We computed elastic constant C13 and density with MACE-MPA-0 in MACE 0.3.16 for 12 crystals of space group I4/mmm that contain tin, and the table gives the results.

| crystal | C13 (GPa) | density (g/cm³) |
|---|---|---|
| HoIr2Sn2 | 120.47 | 12.32 |
| CoAuSn | 82.91 | 11.80 |
| AuSn3 | 59.24 | 9.18 |
| Sc2FeGe2Sn4 | 56.98 | 6.51 |
| Y2InSn5 | 48.30 | 7.04 |
| InAuSn | 45.48 | 9.86 |
| SrMnSn2 | 28.02 | 5.51 |
| SnPb6Se7 | 16.54 | 7.61 |
| SnPb4Se5 | 16.44 | 7.50 |
| Sn4PbSe5 | 16.24 | 6.35 |
| Sn3Te2S | 14.35 | 5.89 |
| Sn5Te4Se | 9.45 | 6.19 |

The elastic constant C13 and the density tend to go up together: where the elastic constant C13 is higher, the density is mostly higher as well. The tendency does not hold for Sc2FeGe2Sn4 compared with SnPb6Se7. Although the elastic constant C13 of Sc2FeGe2Sn4 is higher, at 56.98 GPa against 16.54 GPa, its density of 6.51 g/cm³ is lower than the 7.61 g/cm³ of SnPb6Se7. The 4 crystals that contain selenium have a mean elastic constant C13 of 14.67 GPa, and the others one of 56.97 GPa. For the elastic constant C13, the extremes are HoIr2Sn2 (120.47 GPa) and Sn5Te4Se (9.45 GPa).